The table lists change in volume per atom and distance to the site's neighbours for 7 point defects in crystals that contain platinum. I calculated all values with r2SCAN in the unnamed code.

<table>
<tr><th>crystal</th><th>crystal structure</th><th>defect</th><th>change in volume (%)</th><th>mean distance to neighbours (Å)</th></tr>
<tr><td>AlPt</td><td>P2_13</td><td>25% Ga</td><td>0.58</td><td>2.62</td></tr>
<tr><td>Al2Pt</td><td>antifluorite</td><td>25% Zn</td><td>0.20</td><td>2.59</td></tr>
<tr><td>AlCuPt2</td><td>P4/mmm</td><td>12.5% Si</td><td>-0.20</td><td>2.68</td></tr>
<tr><td>Pt2Ge</td><td>P-62m</td><td>16.7% Pd</td><td>-0.72</td><td>2.72</td></tr>
<tr><td>PtMo3</td><td>Pm-3n</td><td>Ni-doped, cell of 32 atoms</td><td>-0.88</td><td>2.72</td></tr>
<tr><td>YScPt2Bi2</td><td>P-4m2</td><td>Se-doped, cell of 24 atoms</td><td>-0.98</td><td>2.80</td></tr>
<tr><td>Pt2Sn3</td><td>P6_3/mmc</td><td>4.17% Al</td><td>-1.02</td><td>2.97</td></tr>
</table>

Where the change in volume per atom is larger, the distance to the site's neighbours is mostly smaller. One exception: AlPt with 25% Ga has a larger change in volume per atom than Al2Pt with 25% Zn, 0.58 % against 0.20 %, but its distance to the site's neighbours is larger, 2.62 Å against 2.59 Å. The change in volume per atom is largest for AlPt with 25% Ga, with 0.58 %, and smallest for Pt2Sn3 with 4.17% Al, with -1.02 %. Averaged over the 3 crystals that contain aluminium, the change in volume per atom is 0.19 %. For the others it is -0.90 %.